# Calculated outward shift of the neighbours, density of states near the Fermi level and defect formation energy of cobalt vacancies

The table below lists 13 cobalt vacancies with their outward shift of the neighbours, density of states near the Fermi level and defect formation energy. All values were calculated with PBEsol in the unnamed code.

\begin{tabular}{lrrrrr}
\hline
crystal & crystal structure & defect & mean outward shift of neighbours (Å) & DOS within 0.4 eV of the Fermi level (states/eV per atom) & defect formation energy (eV) \\
\hline
TiTa2NbCo8 & P3m1 & Co vacancy (site 3 of 4), cell of 35 atoms & -0.098 & 1.399 & 2.23 \\
CoRh & WC type & Co vacancy, +2\% biaxial strain in the (0001) plane, cell of 35 atoms & 0.004 & 1.295 & 1.85 \\
Nb2Co9W & R3m & Co vacancy (site 3 of 3), cell of 35 atoms & -0.019 & 1.004 & 2.12 \\
AlCo2 & P-3m1 & Co vacancy (next to 8 Co), cell of 35 atoms & 0.003 & 0.990 & 1.34 \\
Co5Pd & Cm & Co vacancy (site 4 of 5), cell of 35 atoms & -0.009 & 0.977 & 2.19 \\
ZrTiCoSi2 & I-4m2 & Co vacancy, cell of 24 atoms & -0.059 & 0.869 & 1.78 \\
CrCo3Si4 & R3 & Co vacancy, cell of 31 atoms & -0.037 & 0.750 & 1.54 \\
Ti3Co3SiGe2 & P-6 & Co vacancy, cell of 26 atoms & -0.061 & 0.736 & 1.90 \\
Co2P & I4/mmm & Co vacancy, +1.5\% biaxial strain in the (001) plane, cell of 23 atoms & 0.025 & 0.632 & 1.60 \\
AlCoAg & I4mm & Co vacancy, cell of 26 atoms & -0.101 & 0.628 & 0.43 \\
CoS2 & Pa-3 & Co vacancy, cell of 23 atoms & 0.034 & 0.542 & 1.31 \\
Co7RuSi8 & R3 & Co vacancy (site 2 of 3), cell of 31 atoms & -0.035 & 0.474 & 1.56 \\
Al2CoAg & P4/mmm & Co vacancy, cell of 31 atoms & -0.066 & 0.364 & 0.95 \\
\hline
\end{tabular}

Crystals with a higher defect formation energy tend to have a higher density of states near the Fermi level as well, though not in every case. An example that breaks the pattern: the Co vacancy in Ti3Co3SiGe2 (defect formation energy 1.90 eV, density of states near the Fermi level 0.736 states/eV per atom) and the Co vacancy in AlCo2 (defect formation energy 1.34 eV, density of states near the Fermi level 0.990 states/eV per atom). Although the defect formation energy of the Co vacancy in Ti3Co3SiGe2 is higher, its density of states near the Fermi level is lower.

We see the same kind of exception with the Co vacancy in Co5Pd and the Co vacancy in CoRh. With 2.19 eV, the Co vacancy in Co5Pd has a higher defect formation energy than the Co vacancy in CoRh at 1.85 eV, but the Co vacancy in Co5Pd has a density of states near the Fermi level of 0.977 states/eV per atom, which is lower than the 1.295 states/eV per atom found for the Co vacancy in CoRh. Among these crystals, the Co vacancy in TiTa2NbCo8 has the highest density of states near the Fermi level (1.399 states/eV per atom) and the Co vacancy in Al2CoAg the lowest (0.364 states/eV per atom).

We consider neutral defects only, with energies for atoms exchanged with the pure elements.